## Point defects in crystals that contain oxygen: calculated maximum shift of a host atom, maximum atomic spin moment and density of states near the Fermi level

The table lists the maximum shift of a host atom, maximum atomic spin moment and density of states near the Fermi level of 9 point defects in crystals that contain oxygen. All values were calculated with PBEsol in the unnamed code.

| crystal | crystal structure | defect | max. shift of a host atom (Å) | max. spin moment of an atom (μB) | DOS within 0.4 eV of the Fermi level (states/eV per atom) |
|---|---|---|---|---|---|
| LaCe2O3 | P-3m1 | Ce vacancy, cell of 23 atoms | 0.13 | 0.3 | 1.4 |
| TiAlO3 | R3c | Ti-on-Al antisite, cell of 40 atoms | 0.17 | 0.6 | 0.4 |
| NbVO4 | I4_1md | Nb vacancy, cell of 35 atoms | 0.32 | 1.2 | 0.3 |
| Nb2VWO8 | Cmm2 | O vacancy (site 1 of 4), cell of 23 atoms | 0.11 | 1.4 | 0.5 |
| V6O7F5 | Amm2 | O vacancy (site 1 of 3), cell of 35 atoms | 0.29 | 1.6 | 0.6 |
| CrAg2O2 | P-3m1 | Cr vacancy, cell of 34 atoms | 0.25 | 1.9 | 0.4 |
| Ba3FeBi2O9 | P-3m1 | O vacancy (next to 1 Fe), cell of 29 atoms | 0.50 | 2.5 | 0.2 |
| LiMg6MnO8 | P4/mmm | O vacancy (next to 2 Li and 4 Mg), cell of 31 atoms | 0.14 | 3.6 | 0.1 |
| Li3FeCo2O6 | C2/m | O vacancy (next to 2 Co, 1 Fe and 3 Li), cell of 35 atoms | 0.13 | 3.6 | 0.3 |

Crystals with a larger maximum atomic spin moment mostly have a lower density of states near the Fermi level. There are exceptions. Compare the O vacancy in V6O7F5 with the Ti-on-Al antisite in TiAlO3. The maximum atomic spin moment is larger for the O vacancy in V6O7F5 (1.6 μB) than for the Ti-on-Al antisite in TiAlO3 (0.6 μB). Still, the density of states near the Fermi level of the O vacancy in V6O7F5 is higher, at 0.6 states/eV per atom against 0.4 states/eV per atom. Likewise, the Cr vacancy in CrAg2O2 has a larger maximum atomic spin moment than the Nb vacancy in NbVO4 (1.9 μB and 1.2 μB). Its density of states near the Fermi level does not follow. It is higher, with 0.4 states/eV per atom for the Cr vacancy in CrAg2O2 and 0.3 states/eV per atom for the Nb vacancy in NbVO4.